### Worked example: volume per atom, density and formation energy of crystals that contain phosphorus

For 13 crystals that contain phosphorus, the volume per atom, density and formation energy are given in the following table. The values were obtained from calculations with PET-MAD-S 1.6+D3(BJ) in UPET. The mean atomic mass in the table is not a result of the calculations. It follows directly from the formula.

| crystal | volume per atom (Å³) | density (g/cm³) | formation energy (eV/atom) | mean atomic mass (u) |
|---|---|---|---|---|
| AlB3P2N2 (P2_1/m) | 13.127 | 2.362 | −0.362 | 18.67 |
| Ta3NbP4 (C2) | 15.499 | 10.173 | −1.082 | 94.96 |
| TaRuP (half-Heusler) | 16.457 | 10.527 | −0.639 | 104.33 |
| Al2PN (P-6m2) | 16.530 | 2.485 | −0.022 | 24.74 |
| AlGa4P5 (R3m) | 19.988 | 3.828 | −0.560 | 46.07 |
| Sc2In2P3F3 (C2) | 20.064 | 3.885 | −1.896 | 46.95 |
| AlGa3TlP5 (R3m) | 21.342 | 4.633 | −0.388 | 59.54 |
| Al7InAs2P6 (C2) | 21.376 | 3.104 | −0.635 | 39.96 |
| Al2Ga5As5P2 (R3m) | 21.752 | 4.576 | −0.506 | 59.94 |
| GaInP2 (P3m1) | 22.623 | 4.523 | −0.393 | 61.62 |
| Sr3P4 (Fdd2) | 25.492 | 3.599 | −1.171 | 55.25 |
| Ga3In3Sb2As2P2 (Pmn2_1) | 26.131 | 5.343 | −0.300 | 84.08 |
| In2AsP (P-4m2) | 26.652 | 5.226 | −0.361 | 83.88 |

The density ranges from 2.362 g/cm³ for AlB3P2N2 to 10.527 g/cm³ for TaRuP. A higher density mostly goes with a higher mean atomic mass in this table, but not in every case. An exception to this tendency is formed by AlGa3TlP5 and GaInP2. The density of AlGa3TlP5 is higher (4.633 g/cm³ against 4.523 g/cm³), yet its mean atomic mass (59.54 u) is lower than that of GaInP2 (61.62 u). For the 6 crystals that contain aluminium, the density averages 3.498 g/cm³. The remaining crystals average 6.182 g/cm³.